The table lists 7 crystals that contain phosphorus with their bulk modulus and formation energy. All values were calculated with PBE in the unnamed code.

```
crystal,bulk modulus (GPa),formation energy (eV/atom)
Cd2Sn2As3P (C2),49,-0.1305
AlGa2In3As3P3 (P31m),57,-0.2777
BaCaGa4P4 (P-3m1),59,-0.6629
Ga4SbAsP2 (Pm),61,-0.2794
Al5InSbAs3P2 (P1),65,-0.4154
GaAlP2 (Pmn2_1),80,-0.5333
In2PO5 (P-1),81,-1.8304
```

The highest bulk modulus belongs to In2PO5, with 81 GPa. The lowest bulk modulus belongs to Cd2Sn2As3P, with 49 GPa. Here formation energy and bulk modulus mostly move in opposite directions. A higher formation energy usually comes with a lower bulk modulus. Al5InSbAs3P2 and BaCaGa4P4 break the pattern. With -0.4154 eV/atom against -0.6629 eV/atom, Al5InSbAs3P2 has the higher formation energy. Its bulk modulus of 65 GPa is higher than the 59 GPa of BaCaGa4P4. For the 4 crystals that contain arsenic, the bulk modulus averages 58 GPa. For all the others it averages 73 GPa.